### Density and mean nearest-neighbour distance of crystals of three elements, computed values

The table below lists the density and mean nearest-neighbour distance of 15 crystals of three elements, all calculated with HSE06+D3 in VASP.

| crystal | density (g/cm³) | mean nearest-neighbour distance (Å) |
|---|---|---|
| WMoSe4 (Amm2) | 8.14 | 2.5096 |
| PtSn3S8 (P-3m1) | 5.05 | 2.4548 |
| Mo2SeS3 (Pm) | 5.56 | 2.4007 |
| MgAsSe3 (R-3) | 4.42 | 2.3916 |
| TeH3C4 (P2_1/c) | 2.64 | 1.2401 |
| H6C8S (P2_1) | 1.40 | 1.1991 |
| WMoSe4 (P-6m2) | 8.15 | 2.5103 |
| AsNF2 (Cmc2_1) | 3.38 | 1.7050 |
| NbBr2O (C2) | 4.77 | 2.2054 |
| ZrTiS6 (Pm) | 3.47 | 2.2747 |
| PdPt3S8 (R-3m) | 6.67 | 2.3672 |
| ZrHf3Se12 (Cm) | 6.85 | 2.5181 |
| SnSeS (P3m1) | 5.07 | 2.6135 |
| Zr3HfS8 (P-3m1) | 4.24 | 2.5424 |
| TeCO (R3m) | 2.85 | 1.4130 |

There is a general tendency for the mean nearest-neighbour distance to be larger in crystals whose density is higher. PdPt3S8 and Zr3HfS8 go against this: PdPt3S8 has the higher density of the two (6.67 g/cm³ against 4.24 g/cm³), yet its mean nearest-neighbour distance is smaller (2.3672 Å against 2.5424 Å). A further exception concerns WMoSe4 (Amm2) and SnSeS: WMoSe4 (Amm2) has the higher density of the two, 8.14 g/cm³ against 5.07 g/cm³, yet its mean nearest-neighbour distance is smaller than that of SnSeS, with 2.5096 Å compared with 2.6135 Å. Among the entries, WMoSe4 (P-6m2) has the highest density at 8.15 g/cm³, while H6C8S has the lowest, at 1.40 g/cm³. Among the 3 crystals that contain carbon, the density averages 2.30 g/cm³, whereas the others give a mean of 5.48 g/cm³.